### Band gap and maximum zone-centre phonon frequency without LO shift for crystals that contain thallium

For 7 crystals that contain thallium, the band gap and maximum zone-centre phonon frequency without LO shift were calculated in SIESTA 5.4.2 with WC. The results are tabulated here. The mean atomic mass is not a calculated result. It follows from the formula.

| crystal | structure | band gap (eV) | max. phonon at Γ, no LO shift (cm⁻¹) | mean atomic mass (u) |
|---|---|---|---|---|
| TlCl | rock salt | 2.1 | 92.4 | 119.91 |
| RbTlTe2 | P6_3/mmc | 0.0 | 123.4 | 136.26 |
| Tl2BrCl | R-3m | 2.0 | 132.4 | 131.03 |
| TlCuTe2 | P-4m2 | 0.0 | 178.4 | 130.78 |
| MnTlNi2 | Heusler | 0.0 | 208.7 | 94.18 |
| YTlS2 | R-3m | 1.4 | 270.6 | 89.35 |
| CsHfTlF6 | P3m1 | 5.8 | 585.9 | 69.97 |

Range of the maximum zone-centre phonon frequency without LO shift: from 92.4 cm⁻¹ for TlCl to 585.9 cm⁻¹ for CsHfTlF6. Where the maximum zone-centre phonon frequency without LO shift is higher, the mean atomic mass is usually lower. One case against the trend: for Tl2BrCl the maximum zone-centre phonon frequency without LO shift is 132.4 cm⁻¹ and the mean atomic mass is 131.03 u, for TlCl the maximum zone-centre phonon frequency without LO shift is 92.4 cm⁻¹ and the mean atomic mass is 119.91 u. The higher maximum zone-centre phonon frequency without LO shift here comes with the higher mean atomic mass.